The table lists 11 crystals of space group P-43m with their Debye temperature, shear modulus and band gap. All values were calculated with PBEsol in VASP 6.6.1.

```
crystal      elastic Debye temperature (K)  shear modulus (GPa)  band gap (eV)
Mg4Te3Se                             194.0                12.33            2.0
Zr4CoIr3Sb4                          334.6                76.66            1.3
Nb4Co4SnPb3                          331.3                70.97            1.0
Zr3TiPd4Sn4                          325.6                59.15            0.5
AlIn3N4                              441.9                64.69            0.5
KSrIn3P4                             165.9                 8.60            0.3
Sc4NiPd3Sb4                          340.0                55.68            0.2
Ga4Sb3P                              281.2                34.13            0.0
ZnHg3S4                              193.1                19.03            0.0
ZnHg3Se4                             166.3                16.69            0.0
ZnHg3Te4                             150.8                15.52            0.0
```

As a tendency, the Debye temperature is higher in crystals whose shear modulus is higher. Compare Zr4CoIr3Sb4 with AlIn3N4. The shear modulus is 76.66 GPa for Zr4CoIr3Sb4 and 64.69 GPa for AlIn3N4. The Debye temperature is 334.6 K for Zr4CoIr3Sb4 and 441.9 K for AlIn3N4, so it is lower for the crystal with the higher shear modulus. Of the crystals in the table, 3 contain mercury. They average 17.08 GPa in shear modulus. The remaining crystals average 47.78 GPa. Of all crystals in the table, Zr4CoIr3Sb4 has the highest shear modulus and KSrIn3P4 the lowest.